## Band gap and density of crystals of space group I-42m

Listed below are 7 crystals of space group I-42m together with their band gap and density, as obtained from calculations with PBEsol in VASP 6.6.1. Band gaps calculated with PBEsol are usually smaller than measured ones.

```
crystal    band gap (eV)  density (g/cm³)
In4CN2O              0.0            6.726
Zr2HfVO8             0.0            6.915
Pt4TeS3              0.2           10.342
Zr3HfSe8             0.5            6.424
RbLaSn2O6            1.5            6.866
KLaSn2O6             1.7            6.413
NaLaSn2O6            2.0            6.387
```

In general, the density is lower where the band gap is larger. Against this tendency, Pt4TeS3 has a larger band gap than In4CN2O (0.2 eV and 0.0 eV) but a higher density (10.342 g/cm³ and 6.726 g/cm³). Averaged over the 3 crystals that contain lanthanum, the band gap is 1.7 eV. The average for the other crystals is 0.2 eV. Along the series NaLaSn2O6 2.0 eV, KLaSn2O6 1.7 eV, RbLaSn2O6 1.5 eV, in which a single element is replaced by the next one down its group, the band gap falls at each step.